Calculated values of mean nearest-neighbour distance and band gap follow for 13 crystals of space group Cm that contain tin. Method: r2SCAN+rVV10. Program: VASP 6.6.1. Unlike the other columns, mean atomic mass is not a calculated value. It is set by the formula.

```
crystal       mean nearest-neighbour distance (Å)  mean atomic mass (u)  band gap (eV)
HfSn2Se3S3                                  2.597                 83.22            0.7
VSn2Se5S                                    2.499                 79.48            0.0
Si3Ge3Sn2                                   2.468                 67.45            0.0
GeSn3Pb4                                    2.796                157.19            0.0
TiSn2Se3S3                                  2.553                 68.71            0.3
MoSn2Se3S3                                  2.519                 74.05            0.2
CdSn5O6                                     2.173                 66.83            0.4
Sc6Sn3Te11Se                                2.912                100.40            0.5
Sn8TeSe7                                    2.768                101.88            0.8
GeSnS2                                      2.563                 63.86            0.3
ZrSn2Se3S3                                  2.604                 73.53            0.6
Sn3Bi6Te11Se                                3.062                147.27            0.7
Sn8TeS7                                     2.650                 81.36            0.8
```

The mean nearest-neighbour distance ranges from 2.173 Å for CdSn5O6 to 3.062 Å for Sn3Bi6Te11Se. In most cases, a higher mean atomic mass goes with a larger mean nearest-neighbour distance. The trend fails for VSn2Se5S and GeSnS2. Of the two, VSn2Se5S has the higher mean atomic mass, at 79.48 u against 63.86 u. Yet its mean nearest-neighbour distance of 2.499 Å is smaller than the 2.563 Å of GeSnS2. Moving down the group in TiSn2Se3S3 2.553 Å, ZrSn2Se3S3 2.604 Å, HfSn2Se3S3 2.597 Å, the mean nearest-neighbour distance shows no steady trend.

Some of these crystals exist only on paper. Calculations like these do not show which ones can be made.